## Crystals of space group Pm that contain fluorine: computed lattice parameter b, formation energy, Young's modulus and lattice parameter a

The following table holds the lattice parameter b, formation energy, Young's modulus and lattice parameter a of 7 crystals of space group Pm that contain fluorine. All values come from calculations with PET-MAD-S 1.6 in UPET.

```
crystal       b (Å)  formation energy (eV/atom)  Young's modulus (GPa)  a (Å)
MgPt3N3F3    2.9852                     -0.5562                  95.02  6.301
MgPdPt2N3F3  3.0398                     -0.5853                  84.65  6.255
La4HN3F2     3.9821                     -2.2505                  72.07  6.159
Ca4BrClF6    3.8712                     -3.8064                  58.71  6.699
LuSbPNF2     3.7459                     -1.7540                  49.00  7.004
Ca4Cl5F3     3.8951                     -3.2418                  34.62  6.896
Ba4ClF7      4.2267                     -3.9812                  26.79  6.912
```

- Among the crystals, MgPt3N3F3 reaches the highest Young's modulus with 95.02 GPa, while Ba4ClF7 shows the lowest Young's modulus with 26.79 GPa.
- The table shows a tendency for the formation energy to increase with the Young's modulus.
- A case that does not fit is the comparison of La4HN3F2 (Young's modulus 72.07 GPa, formation energy -2.2505 eV/atom) with LuSbPNF2 (Young's modulus 49.00 GPa, formation energy -1.7540 eV/atom), where the higher Young's modulus is accompanied by a lower formation energy.
- The 3 crystals that contain chlorine have a mean Young's modulus of 40.04 GPa, and the others have one of 75.19 GPa.